The table below gathers 6 point defects in crystals that contain chlorine and gives their maximum atomic spin moment and distance to the site's neighbours, all calculated with r2SCAN in GPAW.

```
crystal	crystal structure	defect	max. spin moment of an atom (μB)	mean distance to neighbours (Å)
CsClO3	P2_1/m	25% Se	0.2	1.6637
CaH2CClO3	C2/m	Te-doped, cell of 32 atoms	0.4	2.3395
CaCl2	Pnnm	25% Sb	0.4	2.8791
SrCl2	fluorite	S-doped, cell of 24 atoms	0.4	3.0427
PbCl2	Pnma	12.5% Sb	0.3	3.1388
TlCl	Cmcm	Te-doped, cell of 24 atoms	0.3	3.2645
```

The distance to the site's neighbours spans a range from 1.6637 Å for CsClO3 with 25% Se up to 3.2645 Å for Te-doped TlCl. Comparing the maximum atomic spin moment with the distance to the site's neighbours reveals no obvious pattern among these crystals.